# Calculated minimum optical phonon frequency and elastic constant C11 of crystals with the antifluorite structure

The table below gives the minimum optical phonon frequency and elastic constant C11 of 8 crystals with the antifluorite structure. All values were calculated with r2SCAN in VASP.

| crystal | min. optical phonon at Γ (cm⁻¹) | C11 (GPa) |
|---|---|---|
| Rb2Se | 77 | 25.6 |
| Rb2O | 108 | 63.4 |
| In2Pd | 128 | 123.0 |
| Ga2Pd | 155 | 126.9 |
| Mg2Pb | 176 | 75.1 |
| Al2Pt | 239 | 192.8 |
| Al2Pd | 243 | 164.7 |
| Mg2Si | 267 | 129.6 |

If one sorts the crystals by elastic constant C11, the minimum optical phonon frequency mostly increases along with it: a higher elastic constant C11 tends to come with a higher minimum optical phonon frequency. The tendency does not hold for Al2Pt and Mg2Si. With 192.8 GPa against 129.6 GPa, Al2Pt has the higher elastic constant C11, but with 239 cm⁻¹ against 267 cm⁻¹, its minimum optical phonon frequency is lower. The highest elastic constant C11 in the table belongs to Al2Pt, at 192.8 GPa. The lowest belongs to Rb2Se, at 25.6 GPa.